# Crystals that contain sulfur compared by minimum direct gaps

Below you'll find minimum direct gaps for 18 crystals that contain sulfur. These are calculated values (HSE06, run in the unnamed code). The atomic positions and cells were relaxed with PBEsol first, and the calculations here were run on those structures. Mean atomic mass is just worked out from the formula, so it isn't a computed result like the other columns.

\begin{tabular}{lrrr}
\hline
crystal & structure & minimum direct gap (eV) & mean atomic mass (u) \\
\hline
BaTiS4 & C2/c & 2.4 & 52 \\
ZnHgSeS & R3m & 1.3 & 94 \\
OsAsS & P2\_1/c & 2.2 & 99 \\
Cd5Te2Se2S & R3m & 0.9 & 101 \\
AgGaS2 & I-42d & 2.2 & 60 \\
NaBiS2 & P-6m2 & 2.5 & 74 \\
Pb4SeS3 & R-3m & 0.7 & 125 \\
LiScS2 & R-3m & 3.6 & 29 \\
Zn2CdHgS4 & P3m1 & 1.7 & 72 \\
KY2CuS4 & Cmcm & 2.0 & 51 \\
HgS & P6\_3/mmc & 0.4 & 116 \\
ZnHgSeS & P3m1 & 0.8 & 94 \\
Zn5Cd2Te6S & R3m & 1.1 & 96 \\
CsCu3S2 & C2/m & 1.8 & 65 \\
Pb3Se2S & Immm & 0.6 & 135 \\
Au2SeC2SN2 & Pm & 3.4 & 70 \\
ZrSn3S8 & R-3m & 1.6 & 59 \\
KLaHf2S6 & P4/mmm & 1.6 & 73 \\
\hline
\end{tabular}

The minimum direct gap and the mean atomic mass tend to move in opposite directions here. Where the minimum direct gap is larger, the mean atomic mass is usually lower. It doesn't hold for NaBiS2 and ZrSn3S8. With 2.5 eV against 1.6 eV, NaBiS2 has the larger minimum direct gap of the two, yet its mean atomic mass (74 u) is higher than that of ZrSn3S8 (59 u).